Sheets that contain oxygen: band gap and mean nearest-neighbour distance

All entries are calculated values: the band gap and mean nearest-neighbour distance of 14 sheets that contain oxygen, computed with r2SCAN using VASP.

| crystal | form | band gap (eV) | mean nearest-neighbour distance (Å) |
|---|---|---|---|
| RuO2 | single layer | 0.0 | 1.99 |
| CuSn3O4 | single layer | 0.0 | 2.05 |
| TiBrO | single layer | 0.0 | 2.20 |
| WTeO6 | single layer | 0.2 | 1.84 |
| Cd2SbPO6 | single layer | 0.8 | 1.85 |
| Tl2O | parallel, Tl over O | 1.1 | 2.54 |
| ZnSnO2 | single layer | 1.4 | 2.02 |
| V2MoO8 | single layer | 1.6 | 1.72 |
| BiSb3S4O2 | single layer | 2.1 | 2.31 |
| Bi3SbS4O2 | single layer | 2.2 | 2.35 |
| Bi2S2O | single layer | 2.3 | 2.38 |
| MgGe2SnO4 | single layer | 2.8 | 2.02 |
| Hf2GeSnO6 | single layer | 3.6 | 2.04 |
| SbPO4 | single layer | 5.0 | 1.61 |

A comparison of the band gap and mean nearest-neighbour distance columns reveals no consistent trend.